## Calculated volume per atom and formation energy for crystals that contain iodine

Here are calculated values for 11 crystals that contain iodine, covering volume per atom and formation energy, obtained with PET-OMat-S using UPET. The mean atomic mass is included for reference and follows from the formula, not from any calculation.

```
crystal      structure  volume per atom (Å³)  mean atomic mass (u)  formation energy (eV/atom)
CsRbSnI6         F-43m                  47.7                 122.1                     -1.0298
CsSnI3            Pnma                  47.3                 126.5                     -1.0929
Ca4I5Br3            Cm                  39.8                  86.2                     -1.8939
Cs2Ge2I3Br3       Pmmm                  39.6                 103.1                     -1.0843
NaLaBiI         P4/mmm                  36.4                 124.4                     -1.0568
La2Ru2I       P6_3/mmc                  29.1                 121.4                     -0.6394
KPtS6I           P-31m                  28.8                  61.5                      0.1206
Cd2AsI           P-6m2                  28.3                 106.7                     -0.1667
Na5I2Cl3          C2/m                  27.9                  47.5                     -1.6924
CrCuAsI            R3m                  22.7                  79.3                      0.0913
MgZnIN             R3m                  17.5                  57.6                     -0.2972
```

Crystals with a larger volume per atom tend to have a higher mean atomic mass as well, though the trend is not strict. This does not hold for Ca4I5Br3 and La2Ru2I: the volume per atom of Ca4I5Br3 is larger (39.8 Å³ compared with 29.1 Å³), but its mean atomic mass is lower, 86.2 u against 121.4 u. The 3 crystals that contain caesium have a mean volume per atom of 44.9 Å³, against 28.8 Å³ for the rest. The volume per atom spans from 17.5 Å³ for MgZnIN up to 47.7 Å³ for CsRbSnI6. For La2Ru2I and KPtS6I the volume per atom is practically the same (29.1 Å³ and 28.8 Å³), whereas the mean atomic mass comes out at 121.4 u and 61.5 u respectively.